**The band gap, volume per atom, density and effective electron mass of crystals that contain carbon as calculated**

This table holds calculated band gap, volume per atom, density and effective electron mass for 6 crystals that contain carbon. I ran the calculations in the unnamed code at the r2SCAN level.

```json
[
  {"crystal": "SiC", "structure": "zinc blende", "band gap (eV)": 1.71, "volume per atom (Å³)": 10.3, "density (g/cm³)": 3.2, "electron mass (mₑ)": 0.3},
  {"crystal": "Mg2C", "structure": "antifluorite", "band gap (eV)": 1.11, "volume per atom (Å³)": 13.3, "density (g/cm³)": 2.5, "electron mass (mₑ)": 0.3},
  {"crystal": "ZrSi3C4", "structure": "P3m1", "band gap (eV)": 1.11, "volume per atom (Å³)": 11.7, "density (g/cm³)": 4.0, "electron mass (mₑ)": 0.7},
  {"crystal": "K2PtC2", "structure": "P-3m1", "band gap (eV)": 1.06, "volume per atom (Å³)": 23.7, "density (g/cm³)": 4.2, "electron mass (mₑ)": 0.3},
  {"crystal": "Si2GePb3C6", "structure": "P31m", "band gap (eV)": 0.78, "volume per atom (Å³)": 14.4, "density (g/cm³)": 7.9, "electron mass (mₑ)": 0.1},
  {"crystal": "Ga4C3", "structure": "R-3m", "band gap (eV)": 0.52, "volume per atom (Å³)": 12.3, "density (g/cm³)": 6.1, "electron mass (mₑ)": 0.2}
]
```

No crystal here has a band gap above that of SiC (1.71 eV) or below that of Ga4C3 (0.52 eV). The band gap and the density tend to move in opposite directions, with some exceptions. I note SiC and Mg2C as one departure from the rule. The band gap of SiC (1.71 eV) is larger than that of Mg2C (1.11 eV), and still its density, 3.2 g/cm³, is higher than 2.5 g/cm³.